## Calculated layer spacing and minimum direct gap of sheets that contain indium

This page collects calculated layer spacing and minimum direct gap for 13 sheets that contain indium. The calculations were carried out in GPAW 26.7.0 at the PBE+D3(BJ) level.

| crystal | form | layer spacing (Å) | minimum direct gap (eV) |
|---|---|---|---|
| InBrO | 2 layers | 8.703 | 2.3 |
| GaInS2 | parallel, S over S | 8.593 | 1.7 |
| GaIn3S4 | 2 layers | 8.003 | 1.5 |
| InS | parallel, S over a hollow | 8.054 | 1.5 |
| InSe | parallel, Se over Se | 9.104 | 1.3 |
| GaInSeS | parallel, S over a hollow | 8.025 | 1.3 |
| Ga5In3Se8 | 2 layers | 8.117 | 1.3 |
| GaInTe2 | turned 180°, Te over Te | 9.393 | 1.2 |
| In2S3 | parallel, S over a deeper S | 8.828 | 1.1 |
| In6Te2Se3S | 2 layers | 8.537 | 1.1 |
| In2NCl | 2 layers | 5.198 | 1.0 |
| In2TeSe | turned 180°, Se over In | 8.591 | 0.9 |
| AlInCdS4 | parallel, S over a deeper S | 12.495 | 0.9 |

Between layer spacing and minimum direct gap, no clear connection can be made out for these crystals. For GaInS2 and In6Te2Se3S, almost equal values of layer spacing are found, 8.593 Å and 8.537 Å, while the minimum direct gap differs clearly: 1.7 eV against 1.1 eV.